In CP2K 2026.2, with rev-vdW-DF2, the band gap, density, density of states near the Fermi level and shear modulus were calculated for 9 crystals that contain aluminium, and the table reports the results.

| crystal | band gap (eV) | density (g/cm³) | DOS within 0.2 eV of the Fermi level (states/eV per atom) | shear modulus (GPa) |
|---|---|---|---|---|
| CaAl2 (cubic Laves) | 0.000 | 2.44 | 0.5 | 41 |
| ScAl (CsCl type) | 0.000 | 3.13 | 0.4 | 40 |
| YAl2 (cubic Laves) | 0.000 | 3.90 | 0.6 | 60 |
| Al2Cu (antifluorite) | 0.000 | 4.03 | 0.3 | 54 |
| BaAl2 (cubic Laves) | 0.000 | 4.07 | 0.6 | 30 |
| Al3Rh (Cu3Au type) | 0.000 | 5.26 | 0.3 | 43 |
| LuAl3 (Cu3Au type) | 0.000 | 5.85 | 0.3 | 65 |
| AlNi (CsCl type) | 0.000 | 5.94 | 0.4 | 70 |
| LuAl2 (cubic Laves) | 0.000 | 6.66 | 0.6 | 63 |

The highest shear modulus in the table belongs to AlNi (70 GPa), the lowest to BaAl2 (30 GPa). Taken over the whole table, a higher density is mostly found together with a higher shear modulus. An exception is CaAl2 against BaAl2: CaAl2 has the higher shear modulus of the two (41 GPa against 30 GPa), yet its density of 2.44 g/cm³ is lower than that of BaAl2 (4.07 g/cm³).